The table lists 8 crystals of space group I4/mmm. For each one it gives the elastic constant C33 and volume per atom. All values were calculated with PBE in CP2K.

```
crystal   C33 (GPa)  volume per atom (Å³)
Al2Co         208.7                 12.78
Bi2SeO2       112.5                 19.52
Bi4As          44.6                 30.25
SrGa2Pd2       78.7                 20.92
Bi2TeO2        91.9                 21.26
SnPb4Te5      107.1                 35.04
TaRe2         488.5                 15.85
CoPd2Si6      169.2                 15.05
```

SnPb4Te5 has the largest volume per atom in the table, at 35.04 Å³. Al2Co has the smallest, at 12.78 Å³. Sort the crystals by elastic constant C33, and the volume per atom mostly falls as you go. Not every crystal fits. SnPb4Te5 has a higher elastic constant C33 than SrGa2Pd2, 107.1 GPa against 78.7 GPa. Yet its volume per atom is larger, 35.04 Å³ against 20.92 Å³. PBE tends to overestimate volumes slightly. The densities it gives are slightly low for the same reason.